### Mean nearest-neighbour distance and minimum optical phonon frequency calculated for elemental crystals

The mean nearest-neighbour distance and minimum optical phonon frequency of 10 elemental crystals, calculated at the vdW-DF-cx level with SIESTA 5.4.2, are listed in the table.

| crystal | structure | mean nearest-neighbour distance (Å) | min. optical phonon at Γ (cm⁻¹) |
|---|---|---|---|
| In | I4_1/amd | 3.0683 | 17.00 |
| Ag | hcp | 2.8934 | 75.11 |
| C | R-3m | 1.4400 | 789.51 |
| Ti | hcp | 2.8510 | 128.21 |
| Ru | P6_3/mmc | 2.6612 | 110.17 |
| In | hcp | 3.3505 | 24.08 |
| Ge | I4_1/amd | 2.6980 | 52.83 |
| Os | hcp | 2.6780 | 168.52 |
| Cd | hcp | 2.9505 | 36.25 |
| Sn | I4_1/amd | 3.0565 | 40.26 |

The highest minimum optical phonon frequency is found for C (789.51 cm⁻¹), the lowest for In (I4_1/amd) (17.00 cm⁻¹). A larger mean nearest-neighbour distance is generally accompanied by a lower minimum optical phonon frequency, although the trend is not strict. This tendency is not followed by Ag and Ge. Although the mean nearest-neighbour distance of Ag is larger (2.8934 Å against 2.6980 Å), its minimum optical phonon frequency of 75.11 cm⁻¹ is higher than the 52.83 cm⁻¹ of Ge.